**Computed electron affinity, ionisation energy and minimum direct gap across films that contain nitrogen**

Each of the 7 films that contain nitrogen in the table was calculated with optB86b-vdW in VASP, and the rows give the resulting electron affinity, ionisation energy and minimum direct gap. The geometries come from a prior relaxation with r2SCAN, a method other than the one used for the properties.

```
crystal        crystal structure    film  electron affinity (eV)  ionisation energy (eV)  minimum direct gap (eV)
Ge2SiN4(010)              P2_1/m   4.5 Å                    5.58                    6.14                    0.610
AlGaPN(11-20)               P3m1   8.7 Å                    4.42                    5.12                    0.708
ScGaN2(11-20)               P3m1  10.1 Å                    2.71                    4.51                    1.820
GaAlN2(11-20)                R3m   9.4 Å                    3.79                    5.81                    2.125
Ge2N2O(110)               Cmc2_1  19.7 Å                    4.50                    6.70                    2.318
Na3PN2O6(010)               Imm2  15.7 Å                    3.09                    5.45                    2.405
AlN(10-10)              wurtzite  13.6 Å                    3.10                    5.78                    2.802
```

No crystal here exceeds Ge2N2O(110) in ionisation energy, which reaches 6.70 eV, and none falls below ScGaN2(11-20), which comes to 4.51 eV. In most pairs of crystals, the one with the larger electron affinity also has the higher ionisation energy. AlGaPN(11-20) and AlN(10-10) go against this tendency: AlGaPN(11-20) has the larger electron affinity (4.42 eV against 3.10 eV), yet its ionisation energy is lower, 5.12 eV against 5.78 eV. With an electron affinity of 4.42 eV for AlGaPN(11-20) and 4.50 eV for Ge2N2O(110), the two crystals are almost alike in this respect, yet their ionisation energy differs markedly, 5.12 eV compared with 6.70 eV.